We calculated the elastic constant C12, shear modulus and basal-plane Drude plasma energy of 8 crystals of three elements with PBE in VASP, and the results are listed below.

```
crystal   structure  C12 (GPa)  shear modulus (GPa)  basal-plane Drude plasma energy (eV)
MoSiGe         I4mm      111.6               149.40                                 2.028
TaNi2Ru      P4/mmm      215.3               111.43                                 3.713
NbAl2Ru3      P-3m1      142.4               108.16                                 3.766
LaAl3Ni        I4mm       36.5                46.94                                 4.397
Al3NiRu        I4mm      128.8                84.93                                 4.611
TiTaCo2      P4/mmm      146.2                71.79                                 4.979
Al2CoCu      P4/mmm      103.2                69.18                                 5.786
FeCoNi         I4mm      116.3                60.88                                 6.127
```

A higher shear modulus mostly goes with a lower basal-plane Drude plasma energy in this table, although the trend is not strict. Not all crystals follow this pattern. The shear modulus is higher for TiTaCo2 (71.79 GPa) than for LaAl3Ni (46.94 GPa), whereas the basal-plane Drude plasma energy of TiTaCo2 (4.979 eV) is higher than that of LaAl3Ni (4.397 eV).